The maximum atomic spin moment and maximum gap near the Fermi level of point defects in crystals that contain nitrogen from calculation

The table lists the calculated maximum atomic spin moment and maximum gap near the Fermi level of 8 point defects in crystals that contain nitrogen, obtained with PBE+D3(BJ) in SIESTA 5.4.2. All crystal structures were relaxed beforehand with PBEsol.

<table>
<tr><th>crystal</th><th>crystal structure</th><th>defect</th><th>max. spin moment of an atom (μB)</th><th>max. gap near the Fermi level (eV)</th></tr>
<tr><td>GaN</td><td>wurtzite</td><td>Ga vacancy, cell of 35 atoms</td><td>0.58</td><td>1.396</td></tr>
<tr><td>Sr3GaN3</td><td>P6_3/m</td><td>Sr vacancy, cell of 27 atoms</td><td>0.43</td><td>0.465</td></tr>
<tr><td>GaAlN2</td><td>P-4m2</td><td>N interstitial, cell of 33 atoms</td><td>0.52</td><td>1.012</td></tr>
<tr><td>GaAl3N4</td><td>P-43m</td><td>Si-doped, cell of 32 atoms</td><td>0.36</td><td>1.236</td></tr>
<tr><td>AlGa2N3</td><td>I-4m2</td><td>Ge-doped, cell of 30 atoms</td><td>0.35</td><td>1.070</td></tr>
<tr><td>AlGa5N6</td><td>P31m</td><td>Ga vacancy (site 1 of 2), cell of 35 atoms</td><td>0.66</td><td>1.734</td></tr>
<tr><td>SiGe5N8</td><td>Pm</td><td>N vacancy (site 2 of 8), cell of 27 atoms</td><td>0.25</td><td>0.894</td></tr>
<tr><td>LiH2N</td><td>I-4</td><td>25% C</td><td>0.67</td><td>1.496</td></tr>
</table>

In general, the maximum gap near the Fermi level is larger for crystals whose maximum atomic spin moment is larger. One exception is the Sr vacancy in Sr3GaN3, whose maximum atomic spin moment (0.43 μB) is larger than that of Ge-doped AlGa2N3 (0.35 μB) while its maximum gap near the Fermi level (0.465 eV) is smaller than that of Ge-doped AlGa2N3 (1.070 eV). The Ga vacancy in AlGa5N6 has the largest maximum gap near the Fermi level in the table (1.734 eV), and the Sr vacancy in Sr3GaN3 has the smallest maximum gap near the Fermi level (0.465 eV).